### Crystals of space group Cm: density of states near the Fermi level and minimum optical phonon frequency

Using PBEsol in VASP, we calculated the density of states near the Fermi level and minimum optical phonon frequency of 6 crystals of space group Cm, and the results are listed below. Mean atomic mass needs no calculation of the crystal. It is fixed by the formula.

| crystal | mean atomic mass (u) | DOS within 0.2 eV of the Fermi level (states/eV per atom) | min. optical phonon at Γ (cm⁻¹) |
|---|---|---|---|
| Si3Ge3SnC | 54.1 | 0.182 | 88.1 |
| InBN2 | 38.4 | 0.031 | 82.8 |
| Ga3Sn | 82.0 | 0.276 | 49.4 |
| GaAlSb2 | 85.1 | 0.390 | 49.2 |
| Al2GaSb2N | 63.5 | 0.127 | 49.0 |
| GaInSb2 | 107.0 | 0.393 | 42.0 |

In most cases, the crystals with a higher minimum optical phonon frequency show a lower mean atomic mass. Exceptions exist. For Si3Ge3SnC, the minimum optical phonon frequency is 88.1 cm⁻¹ and the mean atomic mass 54.1 u, for InBN2 they are 82.8 cm⁻¹ and 38.4 u, so the minimum optical phonon frequency of Si3Ge3SnC is higher while its mean atomic mass is higher. At the top end of the minimum optical phonon frequency range sits Si3Ge3SnC with 88.1 cm⁻¹, and at the bottom end sits GaInSb2 with 42.0 cm⁻¹.